The table gives band gaps of 8 crystals that contain sodium. These are calculated values, obtained with PBEsol+U in VASP 6.6.1. Structures were not relaxed in these runs. They had been relaxed earlier with PBEsol. Unlike the other columns, mean atomic mass is not a calculated value. It is set by the formula.

| crystal | mean atomic mass (u) | band gap (eV) |
|---|---|---|
| NaLiCo2O4 (R-3m) | 26.47 | 2.33 |
| NaCrO2 (C2/m) | 26.75 | 2.73 |
| NaCoO2 (R-3m) | 28.48 | 2.29 |
| Na2Cu2TeO6 (C2/m) | 36.06 | 2.44 |
| NaLaTaFeO6 (F-43m) | 49.47 | 1.40 |
| NaCrSe2 (R-3m) | 58.23 | 0.55 |
| NaAuRe2O8 (I-4) | 60.03 | 1.18 |
| NaEuHfWO6 (F-43m) | 63.33 | 0.00 |

NaCrO2 has the largest band gap in the table, at 2.73 eV. NaEuHfWO6 has the smallest, at 0.00 eV. Sorting by mean atomic mass roughly reverses the order by band gap. A higher mean atomic mass mostly means a smaller band gap. NaCrO2 and NaLiCo2O4 do not fit. With 26.75 u against 26.47 u, NaCrO2 has the higher mean atomic mass. Its band gap, 2.73 eV, is nonetheless larger than that of NaLiCo2O4, 2.33 eV.